The table lists the mean nearest-neighbour distance, band gap, ionisation energy and surface energy of 8 films that contain magnesium, calculated with PBEsol in VASP 6.6.1.

| crystal | crystal structure | film | mean nearest-neighbour distance (Å) | band gap (eV) | ionisation energy (eV) | surface energy (J/m²) |
|---|---|---|---|---|---|---|
| BaMgC2O6(11-20) | R-3m | 10.1 Å | 1.499 | 3.778 | 6.6 | 0.810 |
| MgHf2O5(001) | Cmcm | 5.2 Å | 1.923 | 3.276 | 5.5 | 1.898 |
| MgZn2CdS4(010) | Cm | 9.8 Å | 2.330 | 2.409 | 6.2 | 0.458 |
| CaMgS2(11-20) | R-3m | 7.7 Å | 2.522 | 2.300 | 4.8 | 0.900 |
| Mg3ZnCd2Te6(010) | Cm | 6.8 Å | 2.705 | 1.883 | 5.4 | 0.349 |
| MgGeN2(100) | Pna2_1 | 8.2 Å | 1.850 | 1.376 | 4.9 | 1.748 |
| MgCd2HgSe4(010) | Cm | 10.7 Å | 2.578 | 1.254 | 5.7 | 0.340 |
| Sr4MgZnN4(100) | Cmmm | 10.8 Å | 2.154 | 0.193 | 3.1 | 0.525 |

The mean nearest-neighbour distance is largest for Mg3ZnCd2Te6(010) and smallest for BaMgC2O6(11-20). There is a tendency for the surface energy to be lower where the mean nearest-neighbour distance is larger. MgHf2O5(001) and BaMgC2O6(11-20) run against this tendency. MgHf2O5(001) has the larger mean nearest-neighbour distance of the two (1.923 Å against 1.499 Å), yet its surface energy is higher (1.898 J/m² against 0.810 J/m²).